For 15 point defects in crystals that contain nitrogen, we calculated the defect formation energy and gap between filled and empty levels with PBEsol as implemented in VASP.

| crystal | crystal structure | defect | defect formation energy (eV) | gap between filled and empty levels (eV) |
|---|---|---|---|---|
| ScInN2 | R-3m | Sc vacancy, cell of 27 atoms | 9.0 | 0.00 |
| Sc3AlN4 | P-43m | Ar interstitial, cell of 33 atoms | 5.4 | 1.36 |
| ZnSiN2 | R3m | Si-on-N antisite (next to 3 Si and 1 Zn), cell of 28 atoms | 4.4 | 0.00 |
| SiGeSnN4 | Pm | Sn vacancy (site 1 of 2), cell of 27 atoms | 3.8 | 0.71 |
| MgGeN2 | R3m | Ge interstitial, cell of 29 atoms | 3.6 | 1.10 |
| YSc2InN4 | P2/m | N vacancy (next to 2 In, 3 Sc and 1 Y), cell of 31 atoms | 2.4 | 0.00 |
| In4AsN3 | P-43m | In vacancy, cell of 31 atoms | 1.5 | 0.00 |
| Si2Ge3SnN8 | Pm | Sn-on-Ge antisite (site 3 of 3), cell of 28 atoms | 1.5 | 2.01 |
| MgSnN2 | R3m | Mg-on-Sn antisite, cell of 28 atoms | 0.5 | 0.00 |
| Ge2SnN4 | Imma | Ge-on-Sn antisite, cell of 28 atoms | −0.8 | 0.83 |
| AlIn3PN3 | Pm | P-on-In antisite (site 2 of 3), cell of 32 atoms | −0.9 | 0.29 |
| ScAlInN3 | P3m1 | Sc-on-Al antisite, −1.5% biaxial strain in the (0001) plane, cell of 24 atoms | −1.1 | 1.23 |
| Si2GeN4 | P2_1/m | Si-on-Ge antisite, cell of 42 atoms | −2.5 | 3.66 |
| AlIn5N6 | P3m1 | Al-on-In antisite (site 4 of 5), cell of 36 atoms | −2.8 | 0.00 |
| InAlN2 | R3m | Al-on-In antisite, cell of 28 atoms | −3.3 | 1.06 |

Separating the 5 crystals that contain germanium from the rest gives mean gap between filled and empty levels values of 1.66 eV and 0.39 eV, respectively. We find no clear link between the defect formation energy and the gap between filled and empty levels in this set. Each defect is neutral. The reported energies correspond to exchange of atoms with the pure elements.